Table of Debye temperature, elastic constant C44 and longitudinal speed of sound for crystals of four elements

For 15 crystals of four elements, the Debye temperature, elastic constant C44 and longitudinal speed of sound were calculated with SevenNet-l3i5+D3(BJ) using SevenNet, and the results are collected in the following table.

```
crystal     structure  elastic Debye temperature (K)  C44 (GPa)  longitudinal speed of sound (km/s)
Ti2SiGeO8       I-4m2                          660.4         68                                 9.0
YScAl2O6        P-3m1                          672.0        130                                 8.4
Zr2SiGeO8       I-4m2                          611.1         80                                 8.1
YSc5In2N8         R3m                          635.0        100                                 7.7
YSc2AlO6        P-6m2                          522.6         67                                 7.6
Sc2AlInO6       P-6m2                          550.5         79                                 7.5
Ca4Al6SO12      I-43m                          459.1         36                                 7.3
NbInGe2O8       I-4m2                          512.9         57                                 7.1
HfZn2GeO6          R3                          510.7         85                                 6.5
Ba2TaAlO6      P4/mmm                          521.1        116                                 6.3
AlInCu2O4       P-3m1                          424.2         25                                 6.1
Al6Cd4SO12      I-43m                          383.6         36                                 6.0
ScAlGa2S6          R3                          351.7         24                                 6.0
Ba2TiPbO6       Fm-3m                          452.0         81                                 5.9
Li2CdGeSe4      I-42m                          190.2         16                                 3.5
```

In general, the elastic constant C44 is higher where the Debye temperature is higher, with some exceptions. A case that does not fit is that of Ti2SiGeO8 and Ba2TaAlO6. The Debye temperature is 660.4 K for Ti2SiGeO8 and 521.1 K for Ba2TaAlO6, and the elastic constant C44 is 68 GPa and 116 GPa, so the crystal with the higher Debye temperature here has the lower elastic constant C44. YSc2AlO6 also departs from the tendency. Its Debye temperature of 522.6 K is higher than the 452.0 K of Ba2TiPbO6, yet its elastic constant C44, 67 GPa, is lower than that of Ba2TiPbO6, which is 81 GPa. If the table is divided into the 3 crystals that contain sulfur and the others, the mean elastic constant C44 of the two groups is 32 GPa and 75 GPa respectively. Of all the entries, Li2CdGeSe4 shows the lowest elastic constant C44 and YScAl2O6 the highest, with values of 16 GPa and 130 GPa respectively. The crystals YSc2AlO6 and Ba2TaAlO6 have nearly the same Debye temperature (522.6 K and 521.1 K), but clearly different values of elastic constant C44 (67 GPa and 116 GPa).

Not all of these crystals are necessarily obtainable in practice, since calculations like these cannot show that, and some exist only on paper.